### Crystals that contain germanium compared by effective electron mass, effective hole mass and band gap

For 14 crystals that contain germanium, the effective electron mass, effective hole mass and band gap were calculated with PBE+D3(BJ) in CP2K 2026.2, and the results are collected below. The calculations use crystal structures that had already been relaxed with another method, PBEsol. The mean atomic mass listed here follows from the formula and is not an outcome of the calculations.

```
crystal        structure  electron mass (mₑ)  hole mass (mₑ)  band gap (eV)  mean atomic mass (u)
Rb2Ge2I3Br3           Cm                0.11           0.054          0.490                  93.7
Mg3SiGe2N6          P31c                0.19           0.873          0.507                  27.5
Cs2Ge2I3Br3           Cm                0.11           0.058          0.514                 103.1
Ba3Al3SiGe2H3         R3                0.24           0.673          0.674                  55.8
Li2GePbS4            I-4                0.93           0.954          1.141                  52.7
SiGeSnN4              Cm                0.27           0.685          1.258                  39.4
SiGeSn2O8           P2/m                0.23           1.488          1.457                  38.8
Rb2Ag2SiGeO6          C2                0.41           1.166          1.504                  48.6
Cs2Ag2SiGeO6          C2                0.42           1.214          1.630                  56.5
SiGe2SnO8           C2/m                0.25           1.452          1.716                  35.0
SiGe5N8            F-43m                0.36           0.716          1.980                  35.9
Zn2SiGeN4             Pc                0.27           0.727          2.757                  35.9
CaLiGeHO4           P2_1                0.47           1.775          4.021                  23.1
Si5GeN8               Cc                0.57           1.460          4.261                  23.2
```

Crystals with a larger effective electron mass tend to have a larger band gap as well. Not every pair fits, however. Compared with Zn2SiGeN4, Li2GePbS4 has the larger effective electron mass, 0.93 mₑ against 0.27 mₑ, and still its band gap of 1.141 eV is smaller than the 2.757 eV of Zn2SiGeN4.

It is worth keeping in mind that PBE+D3(BJ) tends to give band gaps smaller than those found in measurements.